This entry gives the calculated gap between filled and empty levels and defect formation energy for 6 point defects in crystals that contain antimony, obtained with PBE in ABINIT.

| crystal | crystal structure | defect | gap between filled and empty levels (eV) | defect formation energy (eV) |
|---|---|---|---|---|
| NbSbO5 | Cc | O vacancy (next to 1 Nb and 2 Sb), cell of 27 atoms | 1.439 | 2.681 |
| B3SbP2 | P3m1 | P vacancy (site 1 of 2), cell of 23 atoms | 0.406 | 3.917 |
| Ga2In3Sb2P3 | R3m | Ga-on-In antisite (next to 4 Sb), cell of 30 atoms | 0.087 | −0.388 |
| ScAlSb2 | R3m | Al vacancy, cell of 27 atoms | 0.000 | 2.789 |
| ScPtSb | half-Heusler | Pt-on-Sc antisite, cell of 24 atoms | 0.000 | 4.274 |
| Ga4Sb3As | Amm2 | As-on-Sb antisite (site 1 of 2), cell of 32 atoms | 0.000 | −0.308 |

The table reveals no clear link between the defect formation energy and the gap between filled and empty levels. Each defect is neutral, and its energy counts atoms as exchanged with the pure elements.